Table of effective hole mass and band gap for crystals that contain arsenic

We calculated the effective hole mass and band gap of 9 crystals that contain arsenic with PBE+D3(BJ). The runs were done in SIESTA 5.4.2. The table shows the results. The geometries used here were relaxed with another method, PBEsol. The mean atomic mass is not a calculated result. It follows from the formula.

```
crystal,structure,mean atomic mass (u),hole mass (mₑ),band gap (eV)
In2AsP,I-42d,83.88,0.07,0.32
Al2GaIn2As5,R3m,72.79,0.10,0.40
GaIn4AsP4,Cm,72.78,0.13,0.63
Na3AsSe4,P-42_1c,57.47,0.74,0.49
Al4Sb2AsP,R3m,57.17,0.25,0.60
B3SbAsP,Cm,43.35,0.26,0.72
Al4Ga4AsP7,P3m1,42.41,0.29,1.18
Al5As2P3,Imm2,37.77,0.30,1.44
AlB2AsP2,I-4m2,30.91,0.29,0.61
```

The band gap ranges from 0.32 eV for In2AsP to 1.44 eV for Al5As2P3. The band gap and the mean atomic mass tend to move in opposite directions. A larger band gap mostly goes with a lower mean atomic mass. Compare GaIn4AsP4 and Al4Sb2AsP. GaIn4AsP4 has a larger band gap, 0.63 eV against 0.60 eV. Yet its mean atomic mass is higher, 72.78 u against 57.17 u. Compare also B3SbAsP with AlB2AsP2. B3SbAsP has the larger band gap of the two (0.72 eV and 0.61 eV). Even so, the mean atomic mass of B3SbAsP is higher: 43.35 u, against 30.91 u for AlB2AsP2. The mean band gap is 0.45 eV for the crystals that contain indium. There are 3 of them. The mean for all other crystals is 0.84 eV. PBE+D3(BJ) usually gives band gaps smaller than those measured.